### Crystals that contain silicon: formation energy, density and mean nearest-neighbour distance

This page collects the calculated formation energy, density and mean nearest-neighbour distance of 14 crystals that contain silicon, obtained with r2SCAN in VASP 6.6.1. The mean atomic mass is not a calculated result but follows from the formula.

| crystal | structure | formation energy (eV/atom) | density (g/cm³) | mean atomic mass (u) | mean nearest-neighbour distance (Å) |
|---|---|---|---|---|---|
| Si3SnO8 | C2/m | -2.562 | 5.22 | 27.6 | 1.80 |
| SiGeO4 | Pmn2_1 | -2.356 | 5.30 | 27.5 | 1.81 |
| Zr2TiNbSi8 | Amm2 | -0.553 | 4.85 | 45.7 | 2.53 |
| AlCo5Si4 | P4/mmm | -0.447 | 6.76 | 43.4 | 2.37 |
| CoPd3Si3Ge | Pm | -0.445 | 7.79 | 66.9 | 2.37 |
| Co3Ni2Si10 | C2/m | -0.432 | 5.05 | 38.3 | 2.29 |
| CoNi4Si10 | I4/m | -0.392 | 4.98 | 38.3 | 2.31 |
| W3Mo2Si10 | Fmmm | -0.368 | 8.45 | 68.3 | 2.59 |
| NiRuSi4 | P4/mmm | -0.349 | 5.43 | 45.4 | 2.35 |
| TaNiSi2 | Pmn2_1 | -0.307 | 9.38 | 74.0 | 2.41 |
| Ta12Si2GeSn | Fm-3 | -0.202 | 14.55 | 151.2 | 2.64 |
| Si2GeSn | Cm | 0.117 | 4.29 | 61.9 | 2.44 |
| Si3Sn4Pb9 | P3m1 | 0.282 | 7.08 | 151.5 | 2.81 |
| Si8Ge5C3 | Pm | 0.478 | 3.75 | 39.0 | 2.12 |

A higher mean atomic mass tends to go with a larger mean nearest-neighbour distance. CoPd3Si3Ge goes against this: its mean atomic mass is higher than that of Zr2TiNbSi8 (66.9 u against 45.7 u), yet its mean nearest-neighbour distance is smaller (2.37 Å against 2.53 Å). The mean nearest-neighbour distance ranges from 1.80 Å for Si3SnO8 to 2.81 Å for Si3Sn4Pb9.